# Results for point defects in crystals that contain carbon: maximum shift of a host atom, defect formation energy and outward shift of the neighbours

We calculate maximum shift of a host atom, defect formation energy and outward shift of the neighbours for 13 point defects in crystals that contain carbon with SevenNet-0, using SevenNet, and list them below.

```
crystal    crystal structure                                                                  defect  max. shift of a host atom (Å)  defect formation energy (eV)  mean outward shift of neighbours (Å)
Hf4TiC2N3                R3m                       Ti-on-Hf antisite (site 3 of 4), cell of 30 atoms                          0.041                           0.2                                −0.018
B13C2                   R-3m                 C-on-B antisite (next to 5 B and 1 C), cell of 30 atoms                          0.084                           1.1                                −0.010
Ti4AlGeC2              P-6m2  Al vacancy, −1.2% biaxial strain in the (0001) plane, cell of 31 atoms                          0.062                           2.1                                 0.007
Nb4C3N                  Fmm2                         N-on-C antisite (site 1 of 2), cell of 24 atoms                          0.022                          −1.5                                 0.014
Hf2W2C3                 R-3m                                            Hf vacancy, cell of 27 atoms                          0.177                           3.5                                 0.025
Ta2NbC3               I4/mmm                                            Nb vacancy, cell of 29 atoms                          0.060                           3.1                                 0.028
Ti4CN3                  R-3m                      Ti vacancy (next to 3 C and 3 N), cell of 31 atoms                          0.100                           5.1                                 0.053
ZrTa4C5                 R-3m                                            Zr vacancy, cell of 39 atoms                          0.058                           4.7                                 0.055
Zr3Hf2CN4                R3m                              Zr vacancy (site 1 of 3), cell of 29 atoms                          0.121                           4.7                                 0.104
SiC              zinc blende                                            Si vacancy, cell of 31 atoms                          0.150                           7.8                                 0.150
SiGe4C5                   Cm                        Si-on-C antisite (site 1 of 5), cell of 30 atoms                          0.300                           0.1                                 0.212
BC2N                  P222_1    N vacancy, −0.8% biaxial strain in the (010) plane, cell of 63 atoms                          0.325                           4.3                                 0.296
TaSiC2                   R3m                                            Si vacancy, cell of 27 atoms                          0.360                           5.0                                 0.349
```

At the top in outward shift of the neighbours stands the Si vacancy in TaSiC2 with 0.349 Å, at the bottom the Ti-on-Hf antisite in Hf4TiC2N3 with −0.018 Å. Across the table, maximum shifts of a host atom and outward shifts of the neighbours mostly rise together.

Exceptions exist, among them the C-on-B antisite in B13C2 and the Zr vacancy in ZrTa4C5. The maximum shift of a host atom of the C-on-B antisite in B13C2 is larger (0.084 Å versus 0.058 Å), while its outward shift of the neighbours is smaller (−0.010 Å versus 0.055 Å). Averaged over the 3 crystals that contain silicon, the outward shift of the neighbours is 0.237 Å. The others average 0.055 Å.

The defects are neutral. Their energies refer to atoms exchanged with the pure elements.